# Results for crystals of three elements: density and volume per atom

For 13 crystals of three elements, we calculated density and volume per atom with rev-vdW-DF2 as implemented in Quantum ESPRESSO 7.5, and the results are collected below. The mean atomic mass column is not a result of the calculations but follows from the formula.

| crystal | structure | density (g/cm³) | mean atomic mass (u) | volume per atom (Å³) |
|---|---|---|---|---|
| B6AsN5 | R32 | 2.830 | 17.5 | 10.261 |
| InP2N3 | P6/mmm | 4.569 | 36.5 | 13.251 |
| WSO | P-6m2 | 8.774 | 77.3 | 14.630 |
| GeSnO3 | R-3 | 5.085 | 47.9 | 15.631 |
| WO2F2 | Pmc2_1 | 4.293 | 50.8 | 19.638 |
| Ta4PI | P4mm | 12.393 | 146.9 | 19.689 |
| Ti2PTe2 | R-3m | 5.815 | 76.4 | 21.813 |
| Mo4Te7S | P3m1 | 7.386 | 109.1 | 24.527 |
| Au2Ge2Te5 | P-3m1 | 8.476 | 130.8 | 25.627 |
| Al3InSe4 | Cm | 4.070 | 64.0 | 26.092 |
| Ga2GeTe4 | R-3m | 6.339 | 103.2 | 27.038 |
| In4GeTe7 | P-3m1 | 6.500 | 118.8 | 30.340 |
| HgPbS2 | R3m | 6.399 | 118.0 | 30.615 |

The mean atomic mass and the volume per atom move in the same direction for most of these crystals, with a higher mean atomic mass generally meaning a larger volume per atom. Look at Ta4PI and Ga2GeTe4 to see that the rule is not strict: Ta4PI has a higher mean atomic mass (146.9 u against 103.2 u), but a smaller volume per atom (19.689 Å³ against 27.038 Å³). The 5 crystals that contain tellurium have a mean volume per atom of 25.869 Å³, and the others one of 18.726 Å³.